### How crystals of space group R3m differ in effective hole mass and minimum direct gap

Here are 7 crystals of space group R3m, with their effective hole mass and minimum direct gap as calculated with AM05 using VASP 6.6.1. Structural relaxation was done beforehand, with r2SCAN. No calculation was needed for the mean atomic mass, which the formula determines.

```json
[
  {"crystal": "CsLuBr2Cl2", "hole mass (mₑ)": 1.8, "mean atomic mass (u)": 90, "minimum direct gap (eV)": 4.4},
  {"crystal": "Y2CdP2Br2", "hole mass (mₑ)": 1.7, "mean atomic mass (u)": 73, "minimum direct gap (eV)": 0.5},
  {"crystal": "Y2MgP2Br2", "hole mass (mₑ)": 1.7, "mean atomic mass (u)": 61, "minimum direct gap (eV)": 1.3},
  {"crystal": "KLiNb2O6", "hole mass (mₑ)": 1.6, "mean atomic mass (u)": 33, "minimum direct gap (eV)": 2.6},
  {"crystal": "SiC", "hole mass (mₑ)": 0.6, "mean atomic mass (u)": 20, "minimum direct gap (eV)": 3.1},
  {"crystal": "Al3In2As3P2", "hole mass (mₑ)": 0.2, "mean atomic mass (u)": 60, "minimum direct gap (eV)": 0.9},
  {"crystal": "AlGa2In2P5", "hole mass (mₑ)": 0.2, "mean atomic mass (u)": 55, "minimum direct gap (eV)": 0.9}
]
```

For effective hole mass, the 3 crystals that contain bromine average 1.7 mₑ, against 0.7 mₑ for the others. Where the effective hole mass is larger, the mean atomic mass is mostly higher too. Not every pair fits. With an effective hole mass of 1.6 mₑ, KLiNb2O6 is ahead of Al3In2As3P2 at 0.2 mₑ, but its mean atomic mass of 33 u is lower than the 60 u of Al3In2As3P2.